Computed band gaps across crystals of space group Cc

Calculations with r2SCAN in VASP give the band gaps of 12 crystals of space group Cc, collected in the table below. Structural relaxation was done beforehand, with PBEsol. Of all the numbers in the table, only the mean atomic mass is fixed by the formula instead of calculated.

\begin{tabular}{lrr}
\hline
crystal & band gap (eV) & mean atomic mass (u) \\
\hline
In3AsP2 & 0.773 & 80.22 \\
RbCdH2I3O & 3.222 & 74.57 \\
TaNb3P4 & 0.000 & 72.95 \\
SiGeSb2O & 0.000 & 72.05 \\
RbZnH2I3O & 3.438 & 68.70 \\
Nb4AsP3 & 0.000 & 67.43 \\
AlIn3S4 & 1.690 & 62.46 \\
RbAlPBr & 2.533 & 55.83 \\
Zn4SiS6 & 2.215 & 43.81 \\
TiMoN2 & 0.000 & 42.96 \\
TiSiP2O & 0.000 & 30.78 \\
Na4GeO3 & 2.239 & 26.57 \\
\hline
\end{tabular}

Set side by side, the band gaps and mean atomic masses in the table do not follow each other in any obvious way. On average, the band gap comes to 3.064 eV for the 3 crystals that contain rubidium, and to 0.769 eV for the rest.